# Crystals that contain scandium and their density, minimum optical phonon frequency and maximum zone-centre phonon frequency without LO shift

The table lists the density, minimum optical phonon frequency and maximum zone-centre phonon frequency without LO shift of 9 crystals that contain scandium. We calculate all values with PET-OMAD-S in UPET.

```
crystal     structure  density (g/cm³)  min. optical phonon at Γ (cm⁻¹)  max. phonon at Γ, no LO shift (cm⁻¹)
Sc2AlIn3N6       C2/m              6.6                            118.8                                591.07
Sc4Ga3PN8          Pm              4.5                             95.9                                736.24
Sc2InN3          P3m1              4.7                             81.1                                632.30
Sc2Al        P6_3/mmc              3.1                             82.0                                296.16
YSc2AlN4       P4/mmm              4.7                           -186.9                                775.60
BaScGeH         P-6m2              4.8                            103.6                                766.21
ScVO4            Cmcm              3.4                            128.9                                920.89
Sr2ScTaO6      P4/mmm              6.3                             34.1                                785.66
LuScN2           C2/m              8.6                            125.1                                606.90
```

The highest maximum zone-centre phonon frequency without LO shift we find is that of ScVO4, 920.89 cm⁻¹, and the lowest maximum zone-centre phonon frequency without LO shift is that of Sc2Al, 296.16 cm⁻¹. We find no clear connection between the maximum zone-centre phonon frequency without LO shift and the density of these crystals. Taking the 3 crystals that contain aluminium as one group, we obtain a mean maximum zone-centre phonon frequency without LO shift of 554.28 cm⁻¹. The other crystals give 741.37 cm⁻¹. The table reports imaginary frequencies with a minus sign. Such a frequency tells us that this form of the structure is not stable.